# Computed density and minimum optical phonon frequency for crystals of space group C2/m

Calculations with SevenNet-l3i5 in SevenNet 0.13.0 yield the density and minimum optical phonon frequency of the 9 crystals of space group C2/m in the table.

```json
[
  {"crystal": "Al4CdSnO8", "density (g/cm³)": 4.820, "min. optical phonon at Γ (cm⁻¹)": -192.66},
  {"crystal": "Sr4NbSbO8", "density (g/cm³)": 5.078, "min. optical phonon at Γ (cm⁻¹)": -124.10},
  {"crystal": "Li2AlNiO4", "density (g/cm³)": 4.024, "min. optical phonon at Γ (cm⁻¹)": -105.49},
  {"crystal": "Sc2Ge3Te3Se3", "density (g/cm³)": 5.467, "min. optical phonon at Γ (cm⁻¹)": -89.18},
  {"crystal": "Ce3ZrO8", "density (g/cm³)": 6.795, "min. optical phonon at Γ (cm⁻¹)": 37.85},
  {"crystal": "Ta2Br", "density (g/cm³)": 12.481, "min. optical phonon at Γ (cm⁻¹)": 41.78},
  {"crystal": "Ti4TaAlGa4", "density (g/cm³)": 7.047, "min. optical phonon at Γ (cm⁻¹)": 68.00},
  {"crystal": "HfTiNb2C4", "density (g/cm³)": 8.361, "min. optical phonon at Γ (cm⁻¹)": 117.28},
  {"crystal": "Fe2Ni5", "density (g/cm³)": 8.751, "min. optical phonon at Γ (cm⁻¹)": 117.96}
]
```

On the whole, the minimum optical phonon frequency rises with the density, though not in every case. An exception is Ta2Br: its density is higher than that of HfTiNb2C4 (12.481 g/cm³ against 8.361 g/cm³), yet its minimum optical phonon frequency is lower (41.78 cm⁻¹ against 117.28 cm⁻¹). Among the crystals, 4 contain oxygen. Their mean density is 5.179 g/cm³, that of the others 8.421 g/cm³. At the extremes of density stand Ta2Br with 12.481 g/cm³ and Li2AlNiO4 with 4.024 g/cm³. A negative entry in the table of phonon frequencies stands for an imaginary frequency and indicates that the structure is unstable in this form.